# Results for point defects in crystals that contain tin: distance to the site's neighbours and change in volume per atom

We look at 9 point defects in crystals that contain tin in this table. The distance to the site's neighbours and change in volume per atom were calculated with PBE+D3(BJ), using GPAW 26.7.0.

| crystal | crystal structure | defect | mean distance to neighbours (Å) | change in volume (%) |
|---|---|---|---|---|
| BaSnF4 | P4/nmm | Sb-doped, cell of 24 atoms | 2.159 | −3.0 |
| PtSnS4 | P2/m | Nb-doped, cell of 24 atoms | 2.492 | −1.8 |
| ZrTiSn2S8 | P3m1 | 4.17% P | 2.469 | −1.0 |
| Sn2TeS3 | P3m1 | Se-doped, cell of 24 atoms | 2.695 | −0.8 |
| NbSn2S6 | P-3m1 | 25% In | 2.586 | −0.6 |
| HfSnSe2S2 | P3m1 | Zr-doped, cell of 24 atoms | 2.645 | 0.2 |
| Sn4Se3S5 | P3m1 | 16.7% Br | 2.950 | 1.3 |
| Sn3SeS5 | P3m1 | Te-doped, cell of 36 atoms | 2.859 | 1.9 |
| ZrHfSnS6 | P3m1 | Bi-doped, cell of 36 atoms | 2.998 | 2.1 |

The distance to the site's neighbours spans a range from 2.159 Å for Sb-doped BaSnF4 to 2.998 Å for Bi-doped ZrHfSnS6. In most cases a larger change in volume per atom goes with a larger distance to the site's neighbours.

Compare ZrTiSn2S8 with 4.17% P with Nb-doped PtSnS4. The change in volume per atom is −1.0 % for ZrTiSn2S8 with 4.17% P and −1.8 % for Nb-doped PtSnS4. By the tendency, you would expect the opposite of what we find: the distance to the site's neighbours of ZrTiSn2S8 with 4.17% P is smaller, 2.469 Å against 2.492 Å. Among the crystals that contain selenium, 3 in all, the mean distance to the site's neighbours is 2.818 Å. Among the others it is 2.567 Å.